This memo covers 7 films with (110) faces that contain fluorine. Their band gap and electron affinity were calculated with GPAW 26.7.0 using HSE06@PBE, and the results are tabulated below. Before these calculations, all structures had been relaxed using PBE.

| crystal | crystal structure | film | band gap (eV) | electron affinity (eV) |
|---|---|---|---|---|
| Na2BrF(110) | P4/mmm | 11.2 Å | 6.1 | 1.828 |
| K2SiF6(110) | Fm-3m | 5.8 Å | 8.8 | 1.272 |
| SrCa2F6(110) | Immm | 9.8 Å | 8.5 | 1.163 |
| CsRbGeF6(110) | F-43m | 12.7 Å | 8.1 | 1.858 |
| KNaGeF6(110) | F-43m | 11.7 Å | 7.6 | 2.628 |
| CdF2(110) | fluorite | 9.7 Å | 4.8 | 4.290 |
| LiAgF2(110) | I-42d | 9.2 Å | 3.6 | 4.192 |

Of the crystals listed, K2SiF6(110) has the largest band gap (8.8 eV) and LiAgF2(110) the smallest (3.6 eV). Crystals whose electron affinity is larger mostly show a smaller band gap. This does not hold for every pair. K2SiF6(110) has the larger electron affinity (1.272 eV against 1.163 eV for SrCa2F6(110)), yet its band gap is larger: 8.8 eV against 8.5 eV.